# Formation energy, transverse speed of sound and isotopically pure lattice thermal conductivity at 300 K computed for crystals of space group P-43m

We used UPET 0.3.1 with PET-MAD-S 1.6 to calculate the formation energy, transverse speed of sound and isotopically pure lattice thermal conductivity at 300 K of 8 crystals of space group P-43m, and the table summarizes what came out.

```
crystal   formation energy (eV/atom)  transverse speed of sound (km/s)  lattice thermal conductivity at 300 K, single isotopes (W/(m K))
GaB3P4                         -0.30                               5.7                                                               117
Al3InAs4                       -0.54                               2.9                                                                28
Ga4AsP3                        -0.49                               3.2                                                                43
Zn4SeS3                        -0.98                               2.7                                                                22
Ga4As3P                        -0.46                               2.9                                                                32
Ga4SbP3                        -0.38                               3.1                                                                36
AlGa3P4                        -0.57                               3.6                                                                53
Ga4SbAs3                       -0.37                               2.7                                                                26
```

The 5 crystals that contain phosphorus have a mean transverse speed of sound of 3.7 km/s, compared with 2.8 km/s for the others. There is a general tendency for the transverse speed of sound to be higher where the isotopically pure lattice thermal conductivity at 300 K is higher.